### Magnesium interstitials, calculated defect formation energy and maximum shift of a host atom

Below are the defect formation energy and maximum shift of a host atom of 10 magnesium interstitials, as calculated using PET-MAD-S 1.6 in UPET 0.3.1.

\begin{tabular}{lrrrr}
\hline
crystal & crystal structure & defect & defect formation energy (eV) & max. shift of a host atom (Å) \\
\hline
CaLiMg2 & P4/mmm & Mg interstitial, cell of 33 atoms & 0.79 & 3.03 \\
Mg4AlSb & R-3m & Mg interstitial, cell of 25 atoms & 0.65 & 0.27 \\
Mg2Pb & CdI2 type & Mg interstitial, cell of 28 atoms & 0.75 & 3.21 \\
Mg3Pb2As2O2 & I4/mmm & Mg interstitial, cell of 37 atoms & 1.44 & 1.17 \\
CaMg14Nb & P-6m2 & Mg interstitial, cell of 49 atoms & 1.25 & 1.21 \\
BaMg4Si3 & P4/mmm & Mg interstitial, cell of 33 atoms & 1.33 & 0.13 \\
Mg3Cu3As4 & P-43m & Mg interstitial, cell of 41 atoms & -1.62 & 2.57 \\
Ba2MgP2 & Ibam & Mg interstitial, cell of 31 atoms & 0.97 & 0.47 \\
Mg2TeS & P-4m2 & Mg interstitial, cell of 33 atoms & 2.31 & 0.80 \\
MgHgS2 & P-4m2 & Mg interstitial, cell of 33 atoms & 0.36 & 0.53 \\
\hline
\end{tabular}

Of the crystals listed, the Mg interstitial in Mg2TeS has the highest defect formation energy (2.31 eV) and the Mg interstitial in Mg3Cu3As4 the lowest (−1.62 eV). No clear trend links defect formation energy with maximum shift of a host atom across these crystals.

The defects are neutral, and their energies are for atoms exchanged with the pure elements.